For 7 point defects in crystals that contain hafnium, density of states near the Fermi level, distance to the site's neighbours and change in volume per atom were calculated with r2SCAN using VASP. The results are listed below.

```
crystal	crystal structure	defect	DOS within 0.4 eV of the Fermi level (states/eV per atom)	mean distance to neighbours (Å)	change in volume (%)
HfTaAlC	P-3m1	N-doped, cell of 32 atoms	0.30	2.2002	-0.4
ZrHf4N5	Immm	20% O	0.34	2.2901	-0.1
HfAl2	cubic Laves	6.25% Au	0.35	2.5959	0.1
Hf2Ta3C5	I4/mmm	4% O	0.25	2.4185	0.4
Hf4CN3	C2/m	12.5% Zr	0.26	2.3048	0.6
Hf3Si2	P4/mbm	16.7% Zr	0.63	2.7827	0.8
Hf4N3	I4/mmm	25% Bi	0.38	2.5890	12.2
```

At the top of the distance to the site's neighbours range is Hf3Si2 with 16.7% Zr with 2.7827 Å. At the bottom is N-doped HfTaAlC with 2.2002 Å. In most pairs of crystals, the one with the larger change in volume per atom also has the larger distance to the site's neighbours. An exception: Hf4CN3 with 12.5% Zr has a change in volume per atom of 0.6 % against 0.1 % for HfAl2 with 6.25% Au, so the larger value, but a distance to the site's neighbours of 2.3048 Å against 2.5959 Å, which is smaller.